Films with (11-20) faces: band gap and ionisation energy

The table lists the band gap and ionisation energy of 12 films with (11-20) faces, calculated with AM05 in SIESTA 5.4.2. Structures: relaxed with PBE before these calculations.

| crystal | crystal structure | film | band gap (eV) | ionisation energy (eV) |
|---|---|---|---|---|
| Si(11-20) | R-3 | 16.5 Å, H-capped | 0.24 | 4.256 |
| GaSe(11-20) | NiAs type | 7.7 Å | 0.78 | 4.851 |
| GaInSb2(11-20) | R3m | 9.1 Å | 0.72 | 4.453 |
| MgCdSe2(11-20) | P3m1 | 6.5 Å | 2.37 | 5.986 |
| Cd4SeS3(11-20) | P3m1 | 10.6 Å | 1.73 | 5.915 |
| In5AsP4(11-20) | R3m | 4.2 Å | 1.90 | 5.213 |
| CsMgCl3(11-20) | P6_3/mmc | 14.9 Å | 5.04 | 6.573 |
| Al2InSb3(11-20) | P3m1 | 6.7 Å | 0.19 | 4.669 |
| AlInAs2(11-20) | R3m | 4.2 Å | 1.86 | 5.311 |
| Al2GaP3(11-20) | P3m1 | 5.8 Å | 0.40 | 5.345 |
| Ga2InSbAs2(11-20) | P3m1 | 10.7 Å | 0.76 | 4.680 |
| AlH3(11-20) | R-3c | 4.5 Å | 2.76 | 6.116 |

Crystals with a higher ionisation energy mostly have a larger band gap as well. An exception: the ionisation energy of Al2GaP3(11-20) is higher than that of GaSe(11-20) (5.345 eV against 4.851 eV), but its band gap is smaller (0.40 eV against 0.78 eV). CsMgCl3(11-20) has the largest band gap in the table, 5.04 eV, and Al2InSb3(11-20) the smallest, 0.19 eV.